**Volume per atom, effective electron mass and minimum direct gap of crystals that contain nitrogen**

Using VASP with LDA, the volume per atom, effective electron mass and minimum direct gap were calculated for 11 crystals that contain nitrogen. The table below shows what came out. The column with the mean atomic mass is different from the others, because it depends only on the formula and not on any calculation.

| crystal | structure | mean atomic mass (u) | volume per atom (Å³) | electron mass (mₑ) | minimum direct gap (eV) |
|---|---|---|---|---|---|
| AlB5N6 | Cm | 13.8 | 6.5 | 0.6 | 5.5 |
| AlGa2N3 | Immm | 34.7 | 8.8 | 0.3 | 1.5 |
| AlGa2In2N5 | R3m | 46.6 | 10.2 | 0.3 | 1.4 |
| ZrGe5N8 | R-3m | 40.5 | 10.4 | 0.2 | 1.0 |
| Si2GeN4 | Pm | 26.4 | 10.9 | 0.4 | 3.9 |
| Sc2GaIn2N5 | R3m | 45.9 | 11.1 | 0.5 | 2.0 |
| ScInN2 | I4_1/amd | 46.9 | 11.6 | 0.3 | 1.9 |
| YGa2N3 | P2_1/m | 45.1 | 12.4 | 0.3 | 1.3 |
| CdCN2 | R-3m | 38.1 | 12.6 | 0.7 | 2.4 |
| AlGaIn4N6 | P3m1 | 53.3 | 13.6 | 0.1 | 0.4 |
| Sn3N4 | P31c | 58.9 | 16.6 | 0.1 | 0.5 |

The volume per atom spans a range from 6.5 Å³ for AlB5N6 up to 16.6 Å³ for Sn3N4. These are the smallest and largest values in the table. In this table, a larger volume per atom mostly comes with a higher mean atomic mass. We should read this as a tendency, since not every pair of crystals follows it. CdCN2 does not follow this pattern. Its volume per atom of 12.6 Å³ is larger than the 10.2 Å³ of AlGa2In2N5, yet its mean atomic mass, 38.1 u, is lower than that of AlGa2In2N5 (46.6 u). The 4 crystals that contain aluminium have a mean volume per atom of 9.8 Å³, while the rest have a mean of 12.2 Å³. Si2GeN4 and Sc2GaIn2N5 have nearly the same volume per atom, 10.9 Å³ and 11.1 Å³, but their mean atomic mass differs clearly: 26.4 u against 45.9 u.